**Films with (100) faces that contain boron compared by surface energy and mean nearest-neighbour distance**

Here we look at 8 films with (100) faces that contain boron. For each one, the table gives the surface energy and mean nearest-neighbour distance, calculated with PET-MAD-S 1.6 using UPET.

<table>
<tr><th>crystal</th><th>crystal structure</th><th>film</th><th>surface energy (J/m²)</th><th>mean nearest-neighbour distance (Å)</th></tr>
<tr><td>AlBN2(100)</td><td>Pmn2_1</td><td>7.1 Å</td><td>1.006</td><td>1.600</td></tr>
<tr><td>In2BAsP2(100)</td><td>I-4m2</td><td>7.6 Å</td><td>0.469</td><td>2.281</td></tr>
<tr><td>V3B4(100)</td><td>Immm</td><td>4.4 Å</td><td>4.032</td><td>1.928</td></tr>
<tr><td>Ir2B3(100)</td><td>C2/m</td><td>10.5 Å</td><td>1.393</td><td>1.969</td></tr>
<tr><td>Sr2MgB2O6(100)</td><td>C2/m</td><td>7.9 Å</td><td>1.049</td><td>1.652</td></tr>
<tr><td>LaCo2B2(100)</td><td>I4/mmm</td><td>7.1 Å</td><td>2.289</td><td>2.119</td></tr>
<tr><td>FeNiB2(100)</td><td>Pmn2_1</td><td>4.6 Å</td><td>3.008</td><td>1.913</td></tr>
<tr><td>LuNi2B2C(100)</td><td>I4/mmm</td><td>3.4 Å</td><td>2.348</td><td>1.789</td></tr>
</table>

For this set of crystals, there is no clear link between the mean nearest-neighbour distance and the surface energy. The surface energy runs from 0.469 J/m² for In2BAsP2(100) up to 4.032 J/m² for V3B4(100).